The following values are calculated, not measured: density and maximum zone-centre phonon frequency without LO shift for 14 crystals that contain rhenium, obtained with PBEsol in VASP 6.6.1.

| crystal | structure | density (g/cm³) | max. phonon at Γ, no LO shift (cm⁻¹) |
|---|---|---|---|
| NiPt2Re | P4/mmm | 19.1 | 191.61 |
| Ta2RuRe | Heusler | 17.2 | 191.45 |
| GaCoRe2 | Heusler | 15.8 | 244.96 |
| AlFeRe2 | Pmmm | 14.2 | 372.95 |
| ReSi | P2_13 | 13.2 | 450.03 |
| Ni4Re | I4/m | 12.6 | 284.62 |
| V2RuRe | Heusler | 12.1 | 246.57 |
| Al2Re | CdI2 type | 9.3 | 388.37 |
| ReP2 | P6_3/mmc | 8.9 | 423.08 |
| CsRe2P2 | I4/mmm | 8.6 | 403.51 |
| ReSb4 | P-1 | 8.6 | 219.28 |
| AgReO4 | I4_1/a | 7.4 | 912.68 |
| ReO3 | ReO3 type | 7.3 | 719.39 |
| ReMoO6 | P4mm | 5.8 | 946.90 |

At the upper end of the maximum zone-centre phonon frequency without LO shift values is ReMoO6 with 946.90 cm⁻¹. At the lower end is Ta2RuRe with 191.45 cm⁻¹. On the whole, the maximum zone-centre phonon frequency without LO shift runs against the density: where the density is higher, the maximum zone-centre phonon frequency without LO shift is usually lower. One departure from the trend: ReSi has a higher density than ReSb4 (13.2 g/cm³ versus 8.6 g/cm³), while its maximum zone-centre phonon frequency without LO shift is higher (450.03 cm⁻¹ versus 219.28 cm⁻¹).